The table covers 11 films with (100) faces that contain arsenic. Its columns give the band gap, surface energy and electron affinity, computed with r2SCAN in GPAW.

| crystal | crystal structure | film | band gap (eV) | surface energy (J/m²) | electron affinity (eV) |
|---|---|---|---|---|---|
| Al5AsP4(100) | Imm2 | 3.9 Å | 2.6 | 0.8 | 3.63 |
| GaAlAs2(100) | Pmn2_1 | 4.0 Å | 2.1 | 0.6 | 3.61 |
| Al3As2P(100) | I-4m2 | 8.0 Å | 1.6 | 0.9 | 4.17 |
| In3SbAs2(100) | I-4m2 | 4.4 Å | 1.3 | 0.4 | 3.70 |
| AlIn2SbAs2(100) | Imm2 | 8.5 Å | 1.3 | 0.6 | 3.83 |
| Al2GaSb2As(100) | Imm2 | 8.6 Å | 1.2 | 0.6 | 4.02 |
| Al2B3As5(100) | C2 | 16.5 Å | 1.1 | 1.6 | 3.70 |
| In3Sb2As(100) | I-4m2 | 9.0 Å | 0.9 | 0.5 | 3.94 |
| In2AsN(100) | Pmn2_1 | 5.8 Å | 0.9 | 0.6 | 4.45 |
| In3As2P(100) | Imm2 | 6.4 Å | 0.8 | 0.7 | 4.44 |
| AlGa2As3(100) | Imm2 | 6.0 Å | 0.6 | 0.8 | 4.83 |

On the whole, a crystal with a larger band gap has a smaller electron affinity. This is a tendency, not a law. Compare Al3As2P(100) and Al2B3As5(100). Al3As2P(100) has the larger band gap, 1.6 eV against 1.1 eV. But its electron affinity, 4.17 eV, is larger than the 3.70 eV of Al2B3As5(100). AlGa2As3(100) has the largest electron affinity in the table, at 4.83 eV. GaAlAs2(100) has the smallest electron affinity, at 3.61 eV.